The table covers 10 films that contain selenium. Its columns give the minimum direct gap, electron affinity and surface energy. Every value comes from a calculation with r2SCAN in GPAW.

| crystal | crystal structure | film | minimum direct gap (eV) | electron affinity (eV) | surface energy (J/m²) |
|---|---|---|---|---|---|
| Cd3TeSe2(110) | Cmc2_1 | 13.0 Å | 1.62 | 4.2 | 0.28 |
| Sn3TeSe2(100) | Immm | 8.7 Å | 0.63 | 3.9 | 0.15 |
| Cd2HgTe2Se(11-20) | P3m1 | 9.0 Å | 1.36 | 4.2 | 0.22 |
| MgZn2Se3(11-20) | P3m1 | 4.1 Å | 3.01 | 3.2 | 0.37 |
| BiSeI(010) | Pnma | 4.2 Å | 2.42 | 4.0 | 0.19 |
| CdSe(110) | zinc blende | 8.6 Å | 1.76 | 4.2 | 0.36 |
| Hg2TeSe(11-20) | R3m | 9.1 Å | 0.93 | 4.4 | 0.14 |
| Cd3SeS2(100) | Imm2 | 8.4 Å | 1.96 | 4.2 | 0.42 |
| MgHgSe2(11-20) | R3m | 10.7 Å | 1.54 | 4.4 | 0.36 |
| Hg3Te2Se(100) | I-4m2 | 9.0 Å | 0.85 | 4.4 | 0.15 |

Cd3SeS2(100) has the highest surface energy in the table, at 0.42 J/m². Hg2TeSe(11-20) has the lowest, at 0.14 J/m². Crystals with a higher surface energy mostly have a larger minimum direct gap as well. MgHgSe2(11-20) is an exception. Its surface energy is higher than that of BiSeI(010), 0.36 J/m² against 0.19 J/m². Yet its minimum direct gap is smaller, 1.54 eV against 2.42 eV. Of the crystals listed, 5 contain tellurium. Their surface energy averages 0.19 J/m², against 0.34 J/m² for the others.